Comparing work function and density of states near the Fermi level across films that contain barium

The following table covers 8 films that contain barium. It shows their calculated work function and density of states near the Fermi level, obtained with PBEsol in Quantum ESPRESSO 7.5.

\begin{tabular}{lrrrr}
\hline
crystal & crystal structure & film & work function (eV) & DOS within 0.2 eV of the Fermi level (states/eV per atom) \\
\hline
Ba2N(11-20) & R-3m & 11.8 Å & 2.17 & 0.4 \\
BaSi(100) & Cmcm & 5.0 Å & 2.29 & 1.1 \\
BaCaMg4(10-10) & – & 11 Å, Ba at the surface & 2.52 & 0.9 \\
BaSr(010) & Cmmm & 16.8 Å & 2.62 & 1.2 \\
BaCa2Si3(100) & – & 7 Å, Ca at the surface & 3.51 & 0.6 \\
Ba3Ca2Si10(11-20) & – & 10 Å, Ca at the surface & 3.96 & 0.4 \\
BaMn2P2(101) & I4/mmm & 3.6 Å & 4.01 & 0.9 \\
BaNi2As2(001) & C2/m & 7.8 Å & 4.08 & 0.6 \\
\hline
\end{tabular}

The work function alone does not fix the density of states near the Fermi level. Ba3Ca2Si10(11-20) and BaMn2P2(101) have a similar work function, 3.96 eV and 4.01 eV, and still a clearly different density of states near the Fermi level, 0.4 states/eV per atom and 0.9 states/eV per atom. The density of states near the Fermi level does not follow the work function in any obvious way. Neither one rises or falls with the other across the table.